This table covers 7 crystals that contain magnesium. Listed are formation energy and band gap, calculated at the r2SCAN+rVV10 level with the unnamed code.

```
crystal,formation energy (eV/atom),band gap (eV)
MgPbSe2 (P-6m2),-0.7573,0.00
MgB2 (P6/mmm),-0.1862,0.00
MgZnCd2O4 (Amm2),-1.6904,0.92
Mg2CdHg2Te5 (C222_1),-0.5656,1.04
MgZnO2 (Pmc2_1),-2.2814,2.62
MgNb2Pb3O9 (P-3m1),-2.3479,3.08
MgSnO3 (R-3),-2.3785,3.54
```

Band gap and formation energy tend to move in opposite directions: where band gap is larger, formation energy is usually lower. Compare Mg2CdHg2Te5 and MgPbSe2: Mg2CdHg2Te5 has the larger band gap (1.04 eV, 0.00 eV), yet its formation energy of −0.5656 eV/atom is higher than that of MgPbSe2, −0.7573 eV/atom. Formation energy is highest for MgB2 (−0.1862 eV/atom) and lowest for MgSnO3 (−2.3785 eV/atom).